# Band gap, lattice parameter c, formation energy and mean nearest-neighbour distance: results for crystals of space group R3c

This table holds band gap, lattice parameter c, formation energy and mean nearest-neighbour distance for 10 crystals of space group R3c. The calculations used PBEsol as implemented in SIESTA 5.4.2.

```
crystal,band gap (eV),c (Å),formation energy (eV/atom),mean nearest-neighbour distance (Å)
ZnGeO3,1.39,13.1437,-1.56,1.9081
VCrO3,0.00,13.5940,-2.31,1.9535
CrBiO3,0.95,13.1766,-1.66,2.0512
MnSnO3,0.00,14.1484,-1.52,2.0735
ScBiO3,2.90,14.2663,-2.59,2.1196
GaInS3,0.24,17.0301,-0.69,2.4257
HgPbF3,0.00,13.4033,-1.77,2.4606
LiTaSe3,0.60,17.4572,-0.78,2.4832
NaNbSe3,0.58,17.3309,-0.76,2.5237
NaSbS3,0.26,17.3637,-0.36,2.5432
```

A larger mean nearest-neighbour distance tends to go with a larger lattice parameter c. The trend fails for HgPbF3 and MnSnO3. HgPbF3 has the larger mean nearest-neighbour distance of the two, 2.4606 Å against 2.0735 Å. Still, its lattice parameter c is smaller, at 13.4033 Å against 14.1484 Å. HgPbF3 and LiTaSe3 match closely in mean nearest-neighbour distance, at 2.4606 Å and 2.4832 Å. In lattice parameter c they differ clearly, at 13.4033 Å and 17.4572 Å. With PBEsol, band gaps usually come out smaller than measured.